Crystals of 5 elements and their calculated band gap and formation energy

These 8 crystals of 5 elements are listed with their band gap and formation energy, which we calculated with PBE in GPAW 26.7.0. Mean atomic mass is read off the composition, so it is not a result of the runs.

| crystal | mean atomic mass (u) | band gap (eV) | formation energy (eV/atom) |
|---|---|---|---|
| Si4GeSnPbC5 (Pm) | 47.6 | 0.000 | 0.40 |
| Al3In3Bi2SbAs3 (Cm) | 99.2 | 0.000 | −0.11 |
| Ti4Ni4PtSiGe2 (Pm) | 66.2 | 0.000 | −0.66 |
| CeYZn2Cu2P4 (Pm) | 61.1 | 0.000 | −0.78 |
| Hf2PdPtSiGe (Pmm2) | 126.5 | 0.684 | −0.84 |
| Mg4Cd2Te3Se2S (Cm) | 74.6 | 1.167 | −0.88 |
| Sr3CaLiGaAs4 (Cm) | 67.9 | 0.157 | −1.00 |
| Cs3KLi2La2Cl12 (P-4m2) | 57.7 | 4.596 | −2.18 |

Crystals with a higher formation energy tend to have a smaller band gap, though not in every case. Take Hf2PdPtSiGe and Sr3CaLiGaAs4: the formation energy is higher for Hf2PdPtSiGe (−0.84 eV/atom against −1.00 eV/atom), but the band gap is larger (0.684 eV against 0.157 eV). With PBE, calculated band gaps tend to come out smaller than the measured values.